Table of band gap, lattice parameter a and density for crystals of space group P-62m that contain tellurium

We calculated the band gap, lattice parameter a and density of 6 crystals of space group P-62m that contain tellurium with PBE, using Quantum ESPRESSO, and collected the results in the table below.

```json
[
  {"crystal": "Mg6Te3Se2S", "band gap (eV)": 1.14, "a (Å)": 6.9573, "density (g/cm³)": 4.269},
  {"crystal": "K5NaTe3", "band gap (eV)": 1.11, "a (Å)": 9.6281, "density (g/cm³)": 2.462},
  {"crystal": "Mg6Te3SeS2", "band gap (eV)": 1.10, "a (Å)": 6.8962, "density (g/cm³)": 4.079},
  {"crystal": "Zr6FeTe2", "band gap (eV)": 0.00, "a (Å)": 7.8340, "density (g/cm³)": 7.451},
  {"crystal": "Ag4Te6CO", "band gap (eV)": 0.00, "a (Å)": 6.5793, "density (g/cm³)": 6.796},
  {"crystal": "Li4Te6CO", "band gap (eV)": 0.00, "a (Å)": 6.4220, "density (g/cm³)": 4.801}
]
```

Crystals with a larger band gap tend to have a lower density, though not in every case. For Mg6Te3Se2S against K5NaTe3 it works the other way: the larger band gap belongs to Mg6Te3Se2S (1.14 eV against 1.11 eV), but the density of Mg6Te3Se2S is higher (4.269 g/cm³ against 2.462 g/cm³).